Below are band gap and ionisation energy for 9 films that contain gallium. All values come from r2SCAN calculations run in VASP. Structure relaxation had been done beforehand with LDA.

| crystal | crystal structure | film | band gap (eV) | ionisation energy (eV) |
|---|---|---|---|---|
| Ga2S3(100) | Imm2 | 12.6 Å | 2.28 | 6.239 |
| GaTlSe2(100) | I4/mcm | 7.8 Å | 1.15 | 5.933 |
| GaAlAs2(010) | Cm | 4.0 Å | 2.20 | 5.877 |
| GaAl3As4(010) | Cm | 6.0 Å | 1.21 | 5.663 |
| AlGa4As3P2(11-20) | R3m | 7.8 Å | 1.31 | 5.403 |
| AlGa4As5(010) | Cm | 6.0 Å | 0.41 | 5.288 |
| Ga2In2As3P(11-20) | R3m | 8.2 Å | 1.39 | 5.253 |
| GaIn2AsP2(010) | Imm2 | 18.3 Å | 1.34 | 5.171 |
| GaInSb2(100) | Pmn2_1 | 8.8 Å | 1.21 | 4.972 |

The band gap ranges from 0.41 eV for AlGa4As5(010) to 2.28 eV for Ga2S3(100). Compared crystal by crystal, band gap and ionisation energy follow no recognizable pattern.